## The surface energy and mean nearest-neighbour distance of films that contain titanium

Listed here are 12 films that contain titanium with their surface energy and mean nearest-neighbour distance, all calculated with PET-OMAD-S using UPET.

| crystal | crystal structure | film | surface energy (J/m²) | mean nearest-neighbour distance (Å) |
|---|---|---|---|---|
| TiW3(010) | Cmmm | 6.7 Å | 3.08 | 2.686 |
| Ti2Nb5(110) | C2/m | 9.0 Å | 2.12 | 2.649 |
| Ti2W3(100) | C2/m | 12.9 Å | 3.32 | 2.621 |
| TiGe2(010) | Fddd | 6.5 Å | 1.52 | 2.590 |
| ZrTiSi2Ge2(110) | F222 | 4.4 Å | 1.35 | 2.570 |
| TiRh2W(110) | P4/mmm | 7.9 Å | 2.52 | 2.553 |
| TiPdSi2(010) | Pmc2_1 | 9.5 Å | 1.46 | 2.419 |
| TiIrSi2(010) | Pmc2_1 | 9.3 Å | 1.62 | 2.380 |
| HfTiS4(010) | Pc | 12.4 Å | 0.97 | 2.375 |
| ZrTiNbN3(010) | Imm2 | 8.9 Å | 1.24 | 2.120 |
| Ti3CN2(001) | I4/mmm | 19.1 Å | 1.26 | 2.087 |
| RbNaTiF6(110) | F-43m | 6.0 Å | 0.28 | 2.006 |

The mean nearest-neighbour distance ranges from 2.006 Å for RbNaTiF6(110) to 2.686 Å for TiW3(010). Crystals with a larger mean nearest-neighbour distance tend to have a higher surface energy as well. One departure from the tendency involves ZrTiSi2Ge2(110) and TiIrSi2(010). Although ZrTiSi2Ge2(110) has the larger mean nearest-neighbour distance of the two, at 2.570 Å against 2.380 Å, its surface energy of 1.35 J/m² is lower than the 1.62 J/m² of TiIrSi2(010).